Here are 9 arsenic-doped crystals with their gap between filled and empty levels and maximum atomic spin moment. None of these numbers were measured. They come from HSE06@PBE calculations run in GPAW. The structures themselves were not relaxed here. That was done before, with PBEsol.

| crystal | crystal structure | defect | gap between filled and empty levels (eV) | max. spin moment of an atom (μB) |
|---|---|---|---|---|
| Si3GeO8 | P-4 | As-doped, cell of 24 atoms | 2.32 | 0.32 |
| Si2N2O | Cmc2_1 | As-doped, cell of 30 atoms | 1.88 | 0.30 |
| SiGeS4 | I-4 | As-doped, cell of 30 atoms | 1.49 | 0.29 |
| Mg4ZnO5 | C2/m | As-doped, cell of 30 atoms | 1.15 | 0.27 |
| La3YO6 | P3m1 | As-doped, cell of 30 atoms | 0.84 | 0.24 |
| MgCdS2 | R3m | As-doped, cell of 28 atoms | 0.91 | 0.21 |
| Mg4Te3Se | P-4m2 | As-doped, cell of 32 atoms | 1.03 | 0.21 |
| Al2SeS | – | As-doped, sheet, cell of 36 atoms | 1.01 | 0.19 |
| GaS | – | As-doped, sheet, cell of 36 atoms | 0.78 | 0.19 |

Split the table in two. The 3 crystals that contain silicon average 0.30 μB in maximum atomic spin moment, the rest 0.22 μB. There is a clear trend. A larger gap between filled and empty levels tends to come with a larger maximum atomic spin moment. A few crystals may break it. The tendency does not hold for As-doped Al2SeS and As-doped La3YO6. With 1.01 eV against 0.84 eV, As-doped Al2SeS has the larger gap between filled and empty levels, but with 0.19 μB against 0.24 μB, its maximum atomic spin moment is smaller.